# Table of crystals of space group F-43m that contain thallium with lattice parameter a and band gap

The numbers below are calculated, not measured: lattice parameter a and band gap for 10 crystals of space group F-43m that contain thallium, obtained with PBE in GPAW.

```
crystal,a (Å),band gap (eV)
K2InTl,8.16,0.00
Na2InTl,7.54,0.00
Li2InTl,6.99,0.00
LaMnTlMoO6,7.99,0.00
LaMgTlMoO6,8.01,1.11
LaZnTlMoO6,8.04,1.33
CaLaTlMoO6,8.33,1.54
LaTlCdMoO6,8.30,1.84
SrLaTlWO6,8.63,2.26
NaTlGeF6,8.43,5.00
```

On the whole, band gap and lattice parameter a rise together here. Where the band gap is larger, the lattice parameter a is usually larger as well. LaMgTlMoO6 and K2InTl go against the trend. The band gap is larger for LaMgTlMoO6 (1.11 eV versus 0.00 eV), but the lattice parameter a of LaMgTlMoO6 (8.01 Å) is smaller than that of K2InTl (8.16 Å). Averaged over the 3 crystals that contain indium, the band gap comes to 0.00 eV, compared with 1.87 eV for the remaining ones.